Listed here are 7 point defects in crystals that contain manganese together with their maximum atomic spin moment, change in volume per atom and distance to the site's neighbours, each obtained from a PBEsol calculation in Quantum ESPRESSO.

```
crystal   crystal structure                      defect  max. spin moment of an atom (μB)  change in volume (%)  mean distance to neighbours (Å)
TiMnO3                  R3c  Cr-doped, cell of 40 atoms                             3.732                  -0.8                           1.9942
MnZn              CsCl type                      25% Ga                             2.553                  -0.7                           2.5368
MnCoP                  Pnma                     12.5% S                             2.550                   0.0                           2.3268
Na2Mn3O7                P-1   N-doped, cell of 24 atoms                             2.358                  -0.1                           1.9793
MnB2                 P6/mmm  Ti-doped, cell of 24 atoms                             2.110                   1.6                           2.2842
MnFe              CsCl type                    6.25% Ni                             1.873                   0.0                           2.4163
Mn2AlB2                Cmmm                       10% C                             0.471                   0.0                           1.6797
```

Taken as a whole, the table shows a tendency for the change in volume per atom to be smaller in crystals whose maximum atomic spin moment is larger. Not every pair follows the pattern. For Ti-doped MnB2 and Mn2AlB2 with 10% C, the maximum atomic spin moments are 2.110 μB and 0.471 μB, so Ti-doped MnB2 has the larger maximum atomic spin moment, yet the changes in volume per atom are 1.6 % and 0.0 %, and the change in volume per atom of Ti-doped MnB2 is the larger one. Cr-doped TiMnO3 shows the largest maximum atomic spin moment in the table (3.732 μB), while the smallest belongs to Mn2AlB2 with 10% C (0.471 μB).